Calculated elastic constant C12 and formation energy across crystals of space group P3m1

The table below lists the elastic constant C12 and formation energy of 14 crystals of space group P3m1, all calculated with PBE in CP2K 2026.2.

| crystal | C12 (GPa) | formation energy (eV/atom) |
|---|---|---|
| Hg4TeSeS2 | 35.67 | −0.1474 |
| ZnHgS2 | 42.93 | −0.4771 |
| CdPbTe2 | 19.16 | −0.3259 |
| GaBPN | 69.26 | −0.4343 |
| CdZnS2 | 44.72 | −0.7400 |
| Pb2SeS | 49.64 | −0.4714 |
| Cd2HgSeS2 | 38.00 | −0.4820 |
| GaIn2Sb2N | 33.97 | 0.1802 |
| GaInAs2 | 35.45 | −0.2583 |
| Al3CuPt | 85.28 | −0.6030 |
| Ge7Sn | 33.03 | 0.0460 |
| YGaN2 | 83.92 | −0.8677 |
| BSbP2 | 9.99 | 0.2401 |
| In4Sb2AsP | 32.32 | −0.1409 |

Between BSbP2, at 9.99 GPa, and Al3CuPt, at 85.28 GPa, lie the elastic constants C12 of all the other crystals. Sort the crystals by elastic constant C12, and their formation energies mostly run the other way. The trend does not hold for GaBPN and Cd2HgSeS2. The elastic constant C12 of GaBPN (69.26 GPa) exceeds that of Cd2HgSeS2 (38.00 GPa), while the formation energy of GaBPN (−0.4343 eV/atom) is higher than the −0.4820 eV/atom of Cd2HgSeS2. Another exception involves GaIn2Sb2N and CdPbTe2. The elastic constant C12 of GaIn2Sb2N is higher, at 33.97 GPa compared with 19.16 GPa, but its formation energy is higher: 0.1802 eV/atom versus −0.3259 eV/atom. Among the crystals, 3 contain nitrogen. Their mean elastic constant C12 is 62.38 GPa, against 38.74 GPa for all the others.